**Calculated density of states near the Fermi level and work function for films with (11-20) faces**

For 16 films with (11-20) faces, the density of states near the Fermi level and work function were calculated with WC in SIESTA 5.4.2 and collected in the table below. The crystal structures had been relaxed beforehand with PBEsol.

| crystal | crystal structure | film | DOS within 0.2 eV of the Fermi level (states/eV per atom) | work function (eV) |
|---|---|---|---|---|
| CoCu(11-20) | WC type | 3.7 Å | 1.07 | 4.4 |
| FePt(11-20) | R-3m | 8.1 Å | 0.88 | 4.6 |
| V2PC(11-20) | P6_3/mmc | 6.1 Å | 0.82 | 4.3 |
| NbVC(11-20) | P3m1 | 7.5 Å | 0.76 | 3.0 |
| NbVN2(11-20) | P3m1 | 9.2 Å | 0.71 | 3.7 |
| VN(11-20) | WC type | 8.1 Å | 0.61 | 3.9 |
| TiTaC2(11-20) | R-3m | 6.2 Å | 0.60 | 3.9 |
| LaAuGe(11-20) | P6_3mc | 6.7 Å | 0.56 | 3.6 |
| Ga3InC3(11-20) | P-6m2 | 5.2 Å | 0.44 | 4.2 |
| Zr3Hf2B10(11-20) | – | 8 Å, Hf at the surface | 0.44 | 4.1 |
| ZrB2(11-20) | – | 8 Å, Zr at the surface | 0.42 | 3.8 |
| SnGeSiC(11-20) | R3m | 5.6 Å | 0.42 | 4.8 |
| Ti2CN(11-20) | R-3m | 4.5 Å | 0.42 | 3.5 |
| WSiC2(11-20) | R3m | 9.3 Å | 0.39 | 4.6 |
| AlAg(11-20) | R-3m | 10.2 Å | 0.38 | 4.1 |
| ZnCu6(11-20) | R-3m | 5.1 Å | 0.35 | 4.3 |

The work function and the density of states near the Fermi level showed no evident connection among these crystals. Averaged over the 4 crystals that contain vanadium, the density of states near the Fermi level was 0.72 states/eV per atom, and over the rest 0.53 states/eV per atom.